Density of states near the Fermi level and mean nearest-neighbour distance of crystals that contain mercury

Using VASP at the HSE06 level, we have calculated the density of states near the Fermi level and mean nearest-neighbour distance of 7 crystals that contain mercury, and the table below sets them side by side. The mean atomic mass listed in the table follows from the formula of each crystal and does not depend on the calculations.

| crystal | DOS within 0.2 eV of the Fermi level (states/eV per atom) | mean nearest-neighbour distance (Å) | mean atomic mass (u) |
|---|---|---|---|
| HgTe (rock salt) | 0.48 | 3.037 | 164.09 |
| HgCdTe2 (P4/mmm) | 0.36 | 3.034 | 142.05 |
| HgTe (NiAs type) | 0.32 | 3.059 | 164.09 |
| Ag3Hg (Cu3Au type) | 0.22 | 2.976 | 131.05 |
| HgCdSe2 (P4/mmm) | 0.20 | 2.850 | 117.74 |
| CdHgS2 (P4/mmm) | 0.14 | 2.739 | 94.28 |
| HgTe (P6_422) | 0.02 | 2.873 | 164.09 |

The table suggests that the mean nearest-neighbour distance generally follows the density of states near the Fermi level: crystals whose density of states near the Fermi level is higher mostly have a mean nearest-neighbour distance that is larger too. HgTe (rock salt) is one case that doesn't fit. Its density of states near the Fermi level of 0.48 states/eV per atom is higher than the 0.32 states/eV per atom of HgTe (NiAs type). Its mean nearest-neighbour distance of 3.037 Å is smaller than the 3.059 Å of HgTe (NiAs type). The density of states near the Fermi level is highest for HgTe (rock salt), where it reaches 0.48 states/eV per atom, and lowest for HgTe (P6_422), where it comes to 0.02 states/eV per atom.